## Calculated band gaps of crystals of space group I4_1/amd

Calculated with HSE06 in VASP, the band gaps of 10 crystals of space group I4_1/amd are collected in the table below. The crystal structures had been relaxed with r2SCAN before these calculations. The mean atomic mass is not a calculated result but follows from the formula.

| crystal | mean atomic mass (u) | band gap (eV) |
|---|---|---|
| LuVS4 | 59.0 | 1.373 |
| BSbO4 | 32.8 | 3.431 |
| LiInO2 | 38.4 | 3.374 |
| YInN2 | 57.9 | 2.150 |
| SnO2 | 50.2 | 3.340 |
| MgCr2O4 | 27.5 | 4.459 |
| YPO4 | 30.6 | 7.852 |
| ZrSe2 | 83.1 | 0.548 |
| YVO4 | 34.0 | 4.448 |
| NaBiTe2 | 121.8 | 0.741 |

In general, a larger band gap goes with a lower mean atomic mass in this table. An exception is YPO4 against MgCr2O4: YPO4 has the larger band gap of the two (7.852 eV against 4.459 eV), yet its mean atomic mass of 30.6 u is higher than that of MgCr2O4 (27.5 u). The 6 crystals that contain oxygen have a mean band gap of 4.484 eV, the others one of 1.203 eV.